Log entry, crystals that contain antimony: density, Debye temperature and shear modulus

This table holds the density, Debye temperature and shear modulus for 14 crystals that contain antimony. None of it is measured: the numbers were computed with PET-OMAD-S, using UPET.

| crystal | structure | density (g/cm³) | elastic Debye temperature (K) | shear modulus (GPa) |
|---|---|---|---|---|
| RhSb3 | Im-3 | 7.9 | 289.5 | 51.06 |
| WSb2O6 | Aea2 | 7.2 | 318.2 | 37.25 |
| Sn4Sb3As | Pm-3m | 7.0 | 216.0 | 26.72 |
| B2SbAs | P-4m2 | 5.8 | 498.2 | 83.11 |
| In4BSb4As | R3m | 5.7 | 204.4 | 20.81 |
| InSb | zinc blende | 5.7 | 207.1 | 23.43 |
| Ga2In2Sb3P | Cmm2 | 5.5 | 220.6 | 22.73 |
| AlIn5Sb4As2 | P3m1 | 5.4 | 206.7 | 20.95 |
| Ga5InSbAs5 | P3m1 | 5.4 | 274.2 | 31.28 |
| AlIn2BSb2As2 | Amm2 | 5.4 | 253.9 | 27.19 |
| Sc4Sb2AsP | P2/m | 5.1 | 348.9 | 43.77 |
| Ga2SbP | P-4m2 | 5.1 | 298.5 | 34.17 |
| Li2CuSb | P6_3/mmc | 4.7 | 317.4 | 29.42 |
| KNa3Mg4Sb4 | I4mm | 3.4 | 218.1 | 13.65 |

The highest shear modulus belongs to B2SbAs, with 83.11 GPa, and the lowest shear modulus to KNa3Mg4Sb4, with 13.65 GPa. There is a rough trend in the table: a higher shear modulus mostly comes with a higher Debye temperature. For RhSb3 and WSb2O6 the rule breaks down. The shear modulus is 51.06 GPa for RhSb3 and 37.25 GPa for WSb2O6, while the Debye temperature is 289.5 K for RhSb3 and 318.2 K for WSb2O6, so the Debye temperature of RhSb3 is lower. Another case is Sn4Sb3As against Ga2In2Sb3P. With 26.72 GPa, Sn4Sb3As has a higher shear modulus than Ga2In2Sb3P with 22.73 GPa, and still the Debye temperature of Sn4Sb3As, 216.0 K, is lower than that of Ga2In2Sb3P, 220.6 K. The mean shear modulus is 24.40 GPa among the 6 crystals that contain indium and 39.89 GPa among the rest.